### Calculated surface energy, mean nearest-neighbour distance, band gap and ionisation energy of films that contain lithium

Here we summarize PBE calculations in Quantum ESPRESSO of the surface energy, mean nearest-neighbour distance, band gap and ionisation energy for 12 films that contain lithium.

| crystal | crystal structure | film | surface energy (J/m²) | mean nearest-neighbour distance (Å) | band gap (eV) | ionisation energy (eV) |
|---|---|---|---|---|---|---|
| Li2HfF6(11-20) | P-31m | 10.1 Å | 0.84 | 1.9301 | 4.776 | 7.61 |
| LiNbO3(11-20) | R3c | 7.8 Å | 1.03 | 1.8789 | 3.059 | 7.17 |
| LiTaO3(11-20) | R-3 | 5.3 Å | 0.55 | 1.9129 | 4.006 | 7.00 |
| LiGeBO4(100) | I-4 | 4.6 Å | 0.63 | 1.5397 | 3.787 | 6.93 |
| Li4AgCl5(100) | I4/mmm | 7.5 Å | 0.18 | 2.3430 | 3.092 | 6.27 |
| LiPbIO(010) | C2/m | 6.1 Å | 0.19 | 2.1456 | 2.837 | 5.64 |
| LiInO2(001) | I4_1/amd | 4.8 Å | 0.74 | 2.1660 | 0.655 | 5.29 |
| Li2CN2(100) | I4/mmm | 5.6 Å | 0.36 | 1.5465 | 3.341 | 4.85 |
| LiP5(100) | Pna2_1 | 10.5 Å | 0.63 | 2.2725 | 0.655 | 4.57 |
| LiBC(11-20) | P6_3/mmc | 4.1 Å | 2.96 | 1.6870 | 0.264 | 3.78 |
| Na3Li3Sb2(11-20) | P3m1 | 12.7 Å | 0.33 | 2.9138 | 0.748 | 3.56 |
| Li3Sb(0001) | P6_3/mmc | 12.5 Å | 0.36 | 2.6734 | 0.871 | 3.11 |

The ionisation energy and the band gap tend to move in the same direction here, so crystals with a higher ionisation energy generally have a larger band gap. The trend does not hold for LiInO2(001) and Li3Sb(0001). With 5.29 eV against 3.11 eV, LiInO2(001) has the higher ionisation energy, and still its band gap, at 0.655 eV, is smaller than that of Li3Sb(0001), at 0.871 eV. LiNbO3(11-20) and LiGeBO4(100) also go against the tendency. The ionisation energy of LiNbO3(11-20) is higher (7.17 eV against 6.93 eV), but its band gap (3.059 eV) is smaller than that of LiGeBO4(100) (3.787 eV).